The outward shift of the neighbours, maximum shift of a host atom and defect formation energy of point defects in crystals that contain arsenic

What follows is a table of 17 point defects in crystals that contain arsenic. For each, the outward shift of the neighbours, maximum shift of a host atom and defect formation energy come from calculations with PBEsol, carried out in GPAW 26.7.0.

| crystal | crystal structure | defect | mean outward shift of neighbours (Å) | max. shift of a host atom (Å) | defect formation energy (eV) |
|---|---|---|---|---|---|
| AsP | – | As-on-P antisite (site 3 of 3), sheet, cell of 36 atoms | 0.06 | 0.12 | -0.2 |
| AlGa2As3 | Cm | Ga-on-Al antisite (site 1 of 2), cell of 24 atoms | 0.01 | 0.01 | 0.2 |
| Al3Tl3SbAs2P3 | P31m | As-on-Tl antisite (next to 1 As and 3 P), cell of 36 atoms | -0.06 | 0.12 | 0.7 |
| BiAs | R3m | As vacancy, cell of 31 atoms | -0.23 | 0.23 | 1.2 |
| AlAs | zinc blende | As-on-Al antisite, cell of 32 atoms | 0.13 | 0.13 | 1.4 |
| ZnGeAs2 | I-42d | Zn vacancy, cell of 31 atoms | -0.29 | 0.30 | 1.9 |
| BeGeAsP | R3m | Be vacancy, cell of 27 atoms | -0.18 | 0.18 | 2.2 |
| Al5GaAs6 | Pmm2 | As-on-Al antisite (site 3 of 3), cell of 24 atoms | 0.13 | 0.13 | 2.2 |
| Al3AsP2 | P3m1 | As-on-Al antisite (next to 1 As and 3 P), −1.2% biaxial strain in the (0001) plane, cell of 24 atoms | 0.10 | 0.12 | 2.4 |
| Al3As2P | I-4m2 | P-on-Al antisite (next to 4 As), cell of 30 atoms | 0.05 | 0.05 | 2.6 |
| Ga3AlAs4 | Pmm2 | As vacancy (next to 4 Ga), cell of 31 atoms | -0.25 | 0.28 | 3.4 |
| NbMoAs2 | P-3m1 | As vacancy (site 2 of 2), cell of 31 atoms | 0.03 | 0.08 | 3.4 |
| NaMnAs | P4/nmm | As vacancy, cell of 23 atoms | -0.14 | 0.14 | 3.4 |
| Al3Ga2As5 | R3m | Ga vacancy (site 1 of 2), cell of 29 atoms | -0.27 | 0.28 | 3.4 |
| Be2SiGeAs4 | I-4 | Si vacancy, cell of 39 atoms | -0.23 | 0.24 | 3.5 |
| Al4AsP3 | Cm | P vacancy (site 3 of 3), cell of 31 atoms | -0.18 | 0.62 | 4.0 |
| SrZrAs2 | R-3m | Zr vacancy, cell of 27 atoms | 0.00 | 0.09 | 5.9 |

Crystals with a larger maximum shift of a host atom tend to have a smaller outward shift of the neighbours. Compare the As-on-Al antisite in AlAs and the Ga-on-Al antisite in AlGa2As3: the maximum shift of a host atom is larger for the As-on-Al antisite in AlAs (0.13 Å, against 0.01 Å), while the outward shift of the neighbours is larger (0.13 Å, against 0.01 Å). On average, the outward shift of the neighbours is -0.23 Å for the 3 crystals that contain germanium and -0.04 Å for the remaining ones. All defects are treated as neutral, with energies given for atoms exchanged with the pure elements.